For 7 crystals of two elements the table gives volume per atom and density, each value calculated at the PET-OMAD-S level with UPET 0.3.1.

| crystal | volume per atom (Å³) | density (g/cm³) |
|---|---|---|
| NaMg5 (P-62m) | 23.728 | 1.69 |
| LiO (P-6m2) | 8.238 | 2.31 |
| Mg5In (R32) | 22.229 | 2.94 |
| Al4Ni3 (C2/m) | 14.136 | 4.77 |
| TaAl3 (I4/mmm) | 15.581 | 6.98 |
| Nb2C (CdI2 type) | 13.830 | 7.92 |
| Ga3Os (P4_2/mnm) | 17.660 | 9.39 |

Sorting by density leaves the volumes per atom scattered, so for this set there is no clear link between them. The density is just the mean atomic mass divided by the volume per atom. With the mass in u and the volume in Å³, multiplying by 1.6605 gives the density in g/cm³.